# Calculated density, formation energy, volume per atom and minimum direct gap of crystals of space group Amm2

In the following table, 9 crystals of space group Amm2 are compared by their density, formation energy, volume per atom and minimum direct gap, each value calculated with PBE+D3(BJ) in GPAW.

| crystal | density (g/cm³) | formation energy (eV/atom) | volume per atom (Å³) | minimum direct gap (eV) |
|---|---|---|---|---|
| MoSiN2F4 | 3.3 | -1.82 | 14.521 | 2.39 |
| MgZn3S4 | 3.6 | -1.03 | 20.120 | 2.33 |
| Sb2Br5Cl | 4.1 | -0.82 | 34.121 | 2.87 |
| MgCd3S4 | 4.2 | -0.90 | 24.251 | 1.55 |
| Ir2Br5Cl | 6.2 | -0.43 | 27.341 | 1.16 |
| MgHg3S4 | 6.3 | -0.56 | 25.044 | 0.30 |
| ZnCd2SnO4 | 7.1 | -1.05 | 13.820 | 1.47 |
| Sn3PbO4 | 7.2 | -1.30 | 17.974 | 1.56 |
| Bi4BrCl3O4 | 7.8 | -1.36 | 19.239 | 2.49 |

At one end of the range lies Ir2Br5Cl, with a formation energy of -0.43 eV/atom. At the other lies MoSiN2F4, with -1.82 eV/atom. A tendency can be seen for the formation energy to be higher in crystals whose volume per atom is larger. For Bi4BrCl3O4 and ZnCd2SnO4 the tendency does not hold. With 19.239 Å³, the volume per atom of Bi4BrCl3O4 is larger than the 13.820 Å³ of ZnCd2SnO4, yet its formation energy, -1.36 eV/atom, is lower than -1.05 eV/atom.